### How crystals with the wurtzite structure compare in band gap and effective electron mass

What follows are the calculated band gap and effective electron mass of 9 crystals with the wurtzite structure. The method was PBE, and the program was FLEUR MaX-R8.1.

```json
[
  {"crystal": "CdS", "band gap (eV)": 1.1, "electron mass (mₑ)": 0.124},
  {"crystal": "ZnO", "band gap (eV)": 0.7, "electron mass (mₑ)": 0.136},
  {"crystal": "AlSb", "band gap (eV)": 0.9, "electron mass (mₑ)": 0.151},
  {"crystal": "GaN", "band gap (eV)": 1.7, "electron mass (mₑ)": 0.157},
  {"crystal": "MgTe", "band gap (eV)": 2.4, "electron mass (mₑ)": 0.173},
  {"crystal": "AlN", "band gap (eV)": 4.1, "electron mass (mₑ)": 0.293},
  {"crystal": "BN", "band gap (eV)": 5.2, "electron mass (mₑ)": 0.420},
  {"crystal": "BeS", "band gap (eV)": 3.7, "electron mass (mₑ)": 0.428},
  {"crystal": "BeO", "band gap (eV)": 7.4, "electron mass (mₑ)": 0.578}
]
```

- At the top of the effective electron mass scale sits BeO, with 0.578 mₑ. At the bottom sits CdS, with 0.124 mₑ.
- Look down the table, and a pattern appears. A larger band gap generally goes with a larger effective electron mass.
- The tendency does not hold for CdS and ZnO. Of the two, CdS has the larger band gap, at 1.1 eV compared with 0.7 eV. But its effective electron mass of 0.124 mₑ is smaller than the 0.136 mₑ of ZnO.
- The series BN 0.420 mₑ, AlN 0.293 mₑ, GaN 0.157 mₑ swaps one element for the next one down its group. Each swap lowers the effective electron mass.